The 9 crystals that contain arsenic in this table are compared by density and volume per atom. The calculations used PET-MAD-S 1.6+D3(BJ) and were run in UPET 0.3.1. The mean atomic mass is not a calculated result. It follows directly from the chemical formula.

| crystal | structure | density (g/cm³) | volume per atom (Å³) | mean atomic mass (u) |
|---|---|---|---|---|
| GaInAsP | Pmm2 | 5.06 | 23.83 | 72.61 |
| ScAl2Ga3As6 | P3m1 | 4.48 | 23.41 | 63.14 |
| Al4B4Sb3AsN4 | P-6m2 | 3.79 | 17.71 | 40.46 |
| Al7As2P3N2 | Cm | 3.15 | 17.29 | 32.83 |
| Ga3As2P | P6_3mc | 5.00 | 21.59 | 65.00 |
| Hg3AsSe4I | P6_3mc | 7.13 | 28.98 | 124.39 |
| GaIn4As5 | Cm | 5.58 | 26.90 | 90.36 |
| Ga2In2Sb3As | Cm | 5.65 | 29.71 | 101.16 |
| Li6SbAs | P4/mmm | 3.25 | 15.21 | 29.79 |

There is a general tendency for the density to be higher where the mean atomic mass is higher. Compare Al7As2P3N2 (mean atomic mass 32.83 u, density 3.15 g/cm³) with Li6SbAs (mean atomic mass 29.79 u, density 3.25 g/cm³). The mean atomic mass is higher for Al7As2P3N2, but the density is lower, contrary to the tendency. Compared with Li6SbAs, Al7As2P3N2 has heavier atoms and nevertheless a lower density. This is explained by the volume per atom, which is 17.29 Å³ for Al7As2P3N2 and 15.21 Å³ for Li6SbAs. In the ratio of mass to volume, the volume difference dominates. The mean density is 3.81 g/cm³ for the 3 crystals that contain aluminium and 5.28 g/cm³ for all others. No crystal in the table exceeds the density of Hg3AsSe4I, which is 7.13 g/cm³, and none falls below that of Al7As2P3N2, which is 3.15 g/cm³.